## Calculated Fermi velocities across crystals of three elements

Calculations with PBE+D3(BJ) in Quantum ESPRESSO supply the Fermi velocities of the 7 crystals of three elements gathered in the following table. Structural relaxation preceded these calculations and was done with PBEsol. The mean atomic mass in the table is not a result of the calculations but follows from the formula.

```
crystal  structure  mean atomic mass (u)  mean Fermi velocity (×10⁵ m/s)
Cu2NCl          C2                    44                             3.6
Cu2IN           C2                    67                             3.3
Cd2BiBr       P3m1                   128                             4.4
InCu2Ag       P3m1                    87                             9.3
GaCuTe2     P4/mmm                    97                             7.8
MgCuO2        R-3m                    30                             1.3
GaCuSe2     P4/mmm                    73                             7.6
```

Where the Fermi velocity is higher, the mean atomic mass is usually higher too. One exception is InCu2Ag: its Fermi velocity is higher than that of Cd2BiBr (9.3 ×10⁵ m/s against 4.4 ×10⁵ m/s), yet its mean atomic mass, 87 u, is lower than that of Cd2BiBr, 128 u. Of the crystals listed, InCu2Ag has the highest Fermi velocity, 9.3 ×10⁵ m/s, and MgCuO2 the lowest, 1.3 ×10⁵ m/s.